The table below lists the mean nearest-neighbour distance, density and band gap of 10 crystals of space group Fm-3m, as calculated with PBE+D3(BJ) in VASP 6.6.1.

<table>
<tr><th>crystal</th><th>mean nearest-neighbour distance (Å)</th><th>density (g/cm³)</th><th>band gap (eV)</th></tr>
<tr><td>AuSn3</td><td>3.145</td><td>9.592</td><td>0.00</td></tr>
<tr><td>Ga3Au</td><td>2.844</td><td>9.526</td><td>0.00</td></tr>
<tr><td>BiF3</td><td>2.480</td><td>9.399</td><td>4.04</td></tr>
<tr><td>Al3Au</td><td>2.777</td><td>6.999</td><td>0.00</td></tr>
<tr><td>Cs2GaTlF6</td><td>2.283</td><td>5.487</td><td>4.72</td></tr>
<tr><td>Cs2CdHgBr6</td><td>3.007</td><td>5.064</td><td>0.00</td></tr>
<tr><td>Cs2NaGaF6</td><td>2.228</td><td>4.683</td><td>5.95</td></tr>
<tr><td>CsRbCd2Br6</td><td>2.991</td><td>4.544</td><td>0.80</td></tr>
<tr><td>K2LuAgCl6</td><td>2.789</td><td>3.354</td><td>3.48</td></tr>
<tr><td>Cs2NaAlCl6</td><td>2.648</td><td>3.250</td><td>4.11</td></tr>
</table>

The mean nearest-neighbour distance and the band gap generally moved in opposite directions: a larger mean nearest-neighbour distance mostly went with a smaller band gap. This tendency did not hold for CsRbCd2Br6 and Al3Au. Although CsRbCd2Br6 had the larger mean nearest-neighbour distance (2.991 Å against 2.777 Å), its band gap of 0.80 eV was larger than the 0.00 eV of Al3Au. With almost the same mean nearest-neighbour distance (2.777 Å against 2.789 Å), Al3Au and K2LuAgCl6 still differed markedly in band gap (0.00 eV against 3.48 eV).

Band gaps calculated with PBE+D3(BJ) are usually smaller than measured ones.